This report covers 10 crystals that contain gallium. Their formation energy, volume per atom and band gap were obtained from r2SCAN+D4 calculations carried out in VASP and are given in the following table. It should be stated that the mean atomic mass follows from the formula alone and is not a calculated quantity.

| crystal | structure | mean atomic mass (u) | formation energy (eV/atom) | volume per atom (Å³) | band gap (eV) |
|---|---|---|---|---|---|
| GaBSb2 | P-4m2 | 81 | 0.2048 | 23.0 | 0.00 |
| Ga2Se5 | C2/m | 76 | -0.4619 | 25.0 | 1.41 |
| AlGa4As3N2 | R3m | 56 | -0.3220 | 17.5 | 0.00 |
| GaBP2 | P-4m2 | 36 | -0.2816 | 15.5 | 0.66 |
| AlGa4Sb3N2 | R3m | 70 | 0.0467 | 20.9 | 0.00 |
| Ga2TeSe | P6_3mc | 87 | -0.5186 | 27.6 | 0.87 |
| GaSb3Te2S4 | Cm | 82 | -0.3049 | 26.4 | 0.83 |
| Ga2SbAs | P3m1 | 84 | -0.2760 | 25.5 | 0.00 |
| Ga2Se2S3 | C2/m | 56 | -0.4810 | 22.8 | 1.35 |
| Ga2S5 | C2/m | 43 | -0.4908 | 21.3 | 1.66 |

- The highest formation energy in the table belongs to GaBSb2 (0.2048 eV/atom), the lowest to Ga2TeSe (-0.5186 eV/atom).
- The table shows a tendency for the formation energy to decrease as the band gap increases, though not without exceptions.
- One departure from the trend concerns Ga2Se5 and Ga2TeSe. With a band gap of 1.41 eV, Ga2Se5 lies above Ga2TeSe at 0.87 eV, but its formation energy, -0.4619 eV/atom, is higher than that of Ga2TeSe, -0.5186 eV/atom.
- Likewise, GaBP2 has a larger band gap than AlGa4As3N2 (0.66 eV and 0.00 eV, respectively), while the formation energy of GaBP2, -0.2816 eV/atom, is higher than the value of -0.3220 eV/atom found for AlGa4As3N2.